# Crystals that contain selenium: minimum direct gaps

For 13 crystals that contain selenium I calculated the minimum direct gaps with HSE06@PBE, using GPAW, and collected the results in the table below. Before these calculations, the structures had been relaxed with a different method, PBEsol. The mean atomic mass isn't a calculated result. It follows directly from the chemical formula.

```
crystal,structure,minimum direct gap (eV),mean atomic mass (u)
Na2Li2TeSe,R3m,2.9,44
MgZn2SeS2,P3m1,2.9,50
Y2SeO2,P-3m1,3.4,58
NaLiGa2Se4,C222_1,2.8,61
NaLiY2Se4,C2/m,2.8,65
Cd3SeS2,P31m,1.8,80
CsSe3Cl,R3m,2.1,81
GaInSe3,C2/m,1.9,84
Sr2YInSe5,Cmc2_1,2.2,86
Zn3CdTe2Se2,Pm,1.5,90
In2HgSe4,Aem2,1.1,107
Cd4Sn2Te3Se3,P3m1,1.0,109
Pb2SeS,P4/mmm,0.5,131
```

If you sort by minimum direct gap, Y2SeO2 comes out on top with 3.4 eV and Pb2SeS at the bottom with 0.5 eV. On the whole, minimum direct gap and mean atomic mass move in opposite directions here. Where the minimum direct gap is larger, the mean atomic mass is usually lower. Compare Sr2YInSe5 with Cd3SeS2. Although Sr2YInSe5 has the larger minimum direct gap, 2.2 eV against 1.8 eV, its mean atomic mass of 86 u is higher than that of Cd3SeS2, 80 u. Among the 3 crystals that contain sodium, the mean minimum direct gap is 2.8 eV. The remaining crystals give 1.8 eV.